This table gives calculated values of effective electron mass and minimum direct gap for 17 crystals that contain selenium. The calculations were done with PBE+D3(BJ) in VASP 6.6.1. The mean atomic mass in the table is not a result of the calculations. It follows directly from the chemical formula.

```
crystal      structure  electron mass (mₑ)  mean atomic mass (u)  minimum direct gap (eV)
MgIn2Se4          R-3m               0.097                  81.4                     0.42
Ga6TeSe2S3          Cm               0.159                  66.7                     0.96
Bi2Sb2Se3S3        R3m               0.190                  99.5                     0.32
Se2S                C2               0.205                  63.3                     1.03
ScSb3Te3Se3         Cm               0.213                 103.0                     0.61
Ga3Se3N          P-62m               0.253                  65.7                     1.47
SnSeS           Pmn2_1               0.281                  76.6                     0.65
Sn4Se5S3            Pm               0.292                  80.5                     0.78
Sn3Se2S4          P3m1               0.341                  71.4                     1.16
AuAsP2Se7           C2               0.389                  80.6                     0.72
Al4TeSe2S           P3               0.493                  53.2                     1.20
Hf3SnSe5S3        P3m1               0.503                  95.4                     0.95
AlGaSeS           P3m1               0.541                  51.9                     1.68
Mo4Se7S           P3m1               0.578                  80.7                     1.01
CdSe4S          Pmn2_1               0.892                  76.7                     0.59
Cu2WSe2S2         Cmm2               0.943                  76.1                     1.50
NbSe2Br2           P-1               1.189                  82.1                     0.90
```

There is a tendency here: the higher the mean atomic mass, the smaller the minimum direct gap. It does not hold for every pair. Compared with CdSe4S, Hf3SnSe5S3 has the higher mean atomic mass (95.4 u against 76.7 u), yet its minimum direct gap of 0.95 eV is larger than the 0.59 eV of CdSe4S.